## Table of crystals that contain tin with computed effective electron mass and band gap

Here we have 13 crystals that contain tin. Their effective electron mass and band gap were computed with optB88-vdW, using CP2K 2026.2. The mean atomic mass in the table is not a calculated result: it follows directly from the chemical formula.

| crystal | structure | electron mass (mₑ) | band gap (eV) | mean atomic mass (u) |
|---|---|---|---|---|
| CaSnB2O6 | R-3 | 0.7 | 3.726 | 27.64 |
| Si2SnO6 | C222 | 0.6 | 3.279 | 30.10 |
| Ca2CdSnF8 | P4mm | 0.8 | 2.510 | 38.60 |
| SnCl4 | P2/c | 0.7 | 1.871 | 52.10 |
| SnSiO4 | I4_1/a | 0.3 | 1.696 | 35.13 |
| CaSnO2 | P4mm | 0.4 | 1.507 | 47.70 |
| Cs2SnBr5Cl | I4mm | 0.3 | 0.919 | 91.06 |
| GeSnTeSe | R3m | 0.2 | 0.561 | 99.48 |
| ZnHgSn2O6 | R3 | 0.1 | 0.539 | 59.94 |
| Hf2SnS6 | C2/m | 0.6 | 0.532 | 74.23 |
| Sn2AsF | Pmn2_1 | 0.2 | 0.504 | 82.83 |
| GeSn3O8 | P2/m | 0.1 | 0.416 | 46.40 |
| PtSn3Se3S5 | Pm | 0.5 | 0.322 | 79.04 |

At one end of the band gap range we find CaSnB2O6 with 3.726 eV, and at the other end PtSn3Se3S5 with 0.322 eV. There is a clear tendency in the table for a higher mean atomic mass to come with a smaller band gap. The tendency does not hold for Cs2SnBr5Cl compared with GeSn3O8. Although the mean atomic mass of Cs2SnBr5Cl is higher, at 91.06 u against 46.40 u, its band gap of 0.919 eV is larger than the 0.416 eV of GeSn3O8. PtSn3Se3S5 and GeSnTeSe form one more exception. Although GeSnTeSe has the higher mean atomic mass (99.48 u, compared with 79.04 u for PtSn3Se3S5), the band gap of GeSnTeSe is larger, at 0.561 eV against 0.322 eV.